Computed defect formation energy, outward shift of the neighbours and maximum shift of a host atom for point defects in crystals that contain niobium

The following table gives the defect formation energy, outward shift of the neighbours and maximum shift of a host atom for 10 point defects in crystals that contain niobium. Every entry is the result of a PET-MAD-S 1.6 calculation performed with UPET.

| crystal | crystal structure | defect | defect formation energy (eV) | mean outward shift of neighbours (Å) | max. shift of a host atom (Å) |
|---|---|---|---|---|---|
| NbS2 | – | S vacancy, sheet, cell of 35 atoms | −0.094 | 0.4 | 0.46 |
| HfTi2NbSi8 | Pm | Ti vacancy (site 1 of 2), cell of 23 atoms | 3.071 | −0.1 | 0.16 |
| TaNb2VC3 | R3m | Nb vacancy (3-fold site), cell of 27 atoms | 4.032 | 0.0 | 0.11 |
| Nb2MoSi6 | C222 | Mo vacancy, cell of 35 atoms | 3.467 | 0.0 | 0.10 |
| NbWB4 | P-6m2 | B vacancy (site 2 of 6), cell of 47 atoms | 2.920 | 0.1 | 0.07 |
| Nb2CN | Pmm2 | N vacancy, cell of 31 atoms | 3.753 | 0.0 | 0.06 |
| NbZn3 | Cu3Au type | Zn vacancy, cell of 31 atoms | 2.044 | 0.0 | 0.05 |
| ZrNbC2 | R-3m | Nb-on-Zr antisite, cell of 28 atoms | 0.863 | 0.0 | 0.04 |
| NbW3 | P4/mmm | Nb vacancy, cell of 31 atoms | 4.270 | 0.0 | 0.04 |
| TiNbRu2 | Heusler | Ti-on-Ru antisite, cell of 32 atoms | 0.440 | 0.0 | 0.03 |

Of the crystals in the table, the S vacancy in NbS2 has the largest maximum shift of a host atom, 0.46 Å, and the Ti-on-Ru antisite in TiNbRu2 the smallest, 0.03 Å. I have looked for a pattern linking outward shift of the neighbours and maximum shift of a host atom in these data and found none that is clear.

The defects are neutral, and their energies are for atoms exchanged with the pure elements.